Table of band gaps for crystals that contain germanium

I calculated the band gaps of 11 crystals that contain germanium with WC in GPAW, and the table below lists the results. The structures are not relaxed at this level. I took them from a PBEsol relaxation done beforehand. Unlike the other columns, the mean atomic mass is not computed but read off the formula.

| crystal | band gap (eV) | mean atomic mass (u) |
|---|---|---|
| Ta2SiGe (Pmm2) | 0.00 | 115.65 |
| Ge2Sn2Te3Se (Cm) | 0.26 | 105.56 |
| ScVGe4 (F222) | 0.00 | 64.40 |
| Co2Ni2SiGe (P3m1) | 0.00 | 55.99 |
| Fe2SiGe (P-6m2) | 0.00 | 53.10 |
| ZnGe2SnN4 (Cm) | 0.17 | 48.17 |
| HfSiGeSnO8 (Imm2) | 1.96 | 43.83 |
| Si3Ge2C (Cm) | 0.00 | 40.25 |
| SiGeO4 (P6_3) | 4.40 | 27.45 |
| Si3GeO8 (P3) | 4.78 | 23.74 |
| Si5GeN8 (Pm) | 3.95 | 23.22 |

As a rough rule, a higher mean atomic mass comes with a smaller band gap in these crystals. One exception is Ge2Sn2Te3Se: its mean atomic mass is higher than that of Si3Ge2C (105.56 u against 40.25 u), yet its band gap is larger (0.26 eV against 0.00 eV). I split the table: the 3 crystals that contain oxygen average 3.71 eV in band gap, the remaining ones 0.55 eV.